# Maximum atomic spin moments computed for a set of crystals of space group Pmn2_1

Below are calculated maximum atomic spin moments for 20 crystals of space group Pmn2_1. The method throughout is r2SCAN, and the code is VASP. The atomic positions and cell shapes used here were obtained earlier with PBE+U. Unlike the other columns, the mean atomic mass is simply worked out from the formula.

| crystal | mean atomic mass (u) | max. spin moment of an atom (μB) |
|---|---|---|
| Li5VO4 | 15 | 1.8 |
| Li3VO4 | 17 | 0.0 |
| Na3Li2CoO4 | 21 | 2.9 |
| Na2MnSiO4 | 24 | 4.5 |
| KNa4CoO4 | 25 | 2.9 |
| NaVCrO5 | 26 | 1.2 |
| K2Na3NiO4 | 27 | 1.9 |
| CaScMn2O6 | 29 | 3.4 |
| VCrAgO5 | 36 | 2.0 |
| KTaCr3O9 | 37 | 2.4 |
| KTaMn3O9 | 38 | 3.0 |
| NaLuMn2O6 | 40 | 2.9 |
| RbTaCr3O9 | 40 | 2.4 |
| Na4MnTlO4 | 42 | 3.6 |
| CsTaCr3O9 | 44 | 2.4 |
| CsNbCo2O6 | 44 | 2.8 |
| NiCu5O4 | 44 | 1.6 |
| Na3Tl2CoO4 | 60 | 2.9 |
| VAg5O4 | 65 | 0.0 |
| VTlAg2O4 | 67 | 0.0 |

Plotting the maximum atomic spin moment against the mean atomic mass for this set gives no clear pattern. Split the table in two: the 6 crystals that contain vanadium average 0.8 μB in maximum atomic spin moment, and the rest average 2.8 μB.